For this part of the work we calculated the outward shift of the neighbours and maximum shift of a host atom of 18 point defects in crystals that contain arsenic, using LDA as implemented in VASP, and the results are collected in the table below.

```
crystal     crystal structure                                                               defect  mean outward shift of neighbours (Å)  max. shift of a host atom (Å)
In5SbAs2P2                R3m                     P-on-As antisite (site 2 of 2), cell of 30 atoms                                 −0.06                          0.064
GaInAs2                 P-4m2                                  In-on-Ga antisite, cell of 32 atoms                                  0.14                          0.140
Al5AsP4                   R3m                           Al vacancy (site 3 of 5), cell of 29 atoms                                 −0.14                          0.149
In3AsP2                  P3m1                     In-on-P antisite (site 2 of 2), cell of 24 atoms                                  0.17                          0.173
SbAsTe2S                    –             Sb-on-Te antisite (3-fold site), sheet, cell of 35 atoms                                 −0.16                          0.311
Al2In2As3P                R3m                 As vacancy (next to 1 Al and 3 In), cell of 31 atoms                                 −0.24                          0.349
In2AsP                   Pmm2  As vacancy, +1% biaxial strain in the (100) plane, cell of 31 atoms                                 −0.33                          0.474
Al3GaAsP3                 R3m                  P vacancy (next to 1 Al and 3 Ga), cell of 31 atoms                                 −0.14                          0.483
AlAs                 wurtzite                                         As vacancy, cell of 35 atoms                                 −0.27                          0.502
AlInAsP                  Pmm2                                         In vacancy, cell of 31 atoms                                 −0.32                          0.540
Al2InSb2As              I-4m2                                         As vacancy, cell of 29 atoms                                 −0.33                          0.550
Ga6Sb5As                 P3m1                           Sb vacancy (site 1 of 5), cell of 35 atoms                                 −0.43                          0.589
Ga3As2P                  P3m1                            P vacancy (site 1 of 2), cell of 35 atoms                                 −0.30                          0.767
Li6SbAs                  R-3m           Li vacancy (next to 1 As, 4 Li and 3 Sb), cell of 31 atoms                                 −0.34                          0.810
As2Se3                      –                    As vacancy (6-fold site), sheet, cell of 29 atoms                                 −0.15                          0.865
Al2GaSbAs2               P3m1                 As vacancy (next to 1 Al and 3 Ga), cell of 23 atoms                                 −0.46                          1.294
Al2In3AsP4                R3m                           Al vacancy (site 1 of 2), cell of 29 atoms                                 −0.53                          1.984
AlInSbAs                 P3m1                                         As vacancy, cell of 35 atoms                                 −0.53                          2.325
```

There is a general tendency for the outward shift of the neighbours to be smaller where the maximum shift of a host atom is larger, even if not every crystal follows it. This tendency does not hold everywhere. The As vacancy in As2Se3 has a larger maximum shift of a host atom than the As vacancy in In2AsP (0.865 Å against 0.474 Å), yet its outward shift of the neighbours of −0.15 Å is larger than the −0.33 Å of the As vacancy in In2AsP.